**Calculation of formation energy, density and mean nearest-neighbour distance for crystals that contain magnesium**

Below, 14 crystals that contain magnesium are listed together with their formation energy, density and mean nearest-neighbour distance, which were obtained from SevenNet-l3i5 calculations in SevenNet.

```
crystal       structure  formation energy (eV/atom)  density (g/cm³)  mean nearest-neighbour distance (Å)
MgZnSi2O6          P2/m                     -2.3041            4.086                                1.776
LuMgAlO4           I4mm                     -2.4373            6.173                                1.869
MgZnGeO4           Imma                     -1.9146            5.062                                1.892
Mg2Ge3O8         P6_3mc                     -1.9827            4.713                                1.935
Mg4SiGeSn2N8         P1                     -0.5940            4.409                                1.940
MgZn2O3            P3m1                     -1.8399            4.549                                1.999
Mg4SnPbO8         F-43m                     -2.0576            5.427                                2.058
Mg2ZrSnO6        P4/mmm                     -1.9532            4.340                                2.195
MgHgS2            P-4m2                     -0.7555            4.790                                2.505
MgScInC           P-6m2                     -0.1691            4.308                                2.507
Mg3CdNi2Te6          Pm                     -0.4684            4.928                                2.648
Mg3Zn2CdTe6          Pm                     -0.6694            4.512                                2.755
Mg2Sn          P6_3/mmc                     -0.1300            3.998                                2.994
CaMg4Sc           F-43m                     -0.0145            1.943                                3.177
```

- Of all entries, CaMg4Sc has the largest mean nearest-neighbour distance, at 3.177 Å, while MgZnSi2O6 has the smallest, at 1.776 Å.
- A tendency is seen for the mean nearest-neighbour distance to rise with the formation energy: a higher formation energy mostly goes with a larger mean nearest-neighbour distance.
- This tendency is not followed by MgZnGeO4 and Mg4SnPbO8. Although MgZnGeO4 has the higher formation energy (-1.9146 eV/atom, compared with -2.0576 eV/atom for Mg4SnPbO8), its mean nearest-neighbour distance of 1.892 Å is smaller than the 2.058 Å of Mg4SnPbO8.